# Maximum atomic spin moments for a set of crystals that contain calcium

PBEsol calculations performed in VASP 6.6.1 provide the maximum atomic spin moments of the 7 crystals that contain calcium collected here. Unlike the other columns, the mean atomic mass is determined by the formula alone and was not calculated.

\begin{tabular}{lrrr}
\hline
crystal & structure & max. spin moment of an atom (μB) & mean atomic mass (u) \\
\hline
Ca2ZrRuO6 & P4/mmm & 1.25 & 36.84 \\
Ca2RuSnO6 & I4/m & 1.40 & 39.59 \\
CaFe4O8 & R-3m & 1.42 & 30.11 \\
Ca3VO4 & Pm-3m & 2.44 & 29.40 \\
Ca3FeCu2O6 & P4/mmm & 2.76 & 33.26 \\
CaMnAsBr & Pmm2 & 4.26 & 62.46 \\
CaMnO2 & Pmmm & 4.43 & 31.75 \\
\hline
\end{tabular}

Maximum atomic spin moment and mean atomic mass do not appear to be related in any clear way here.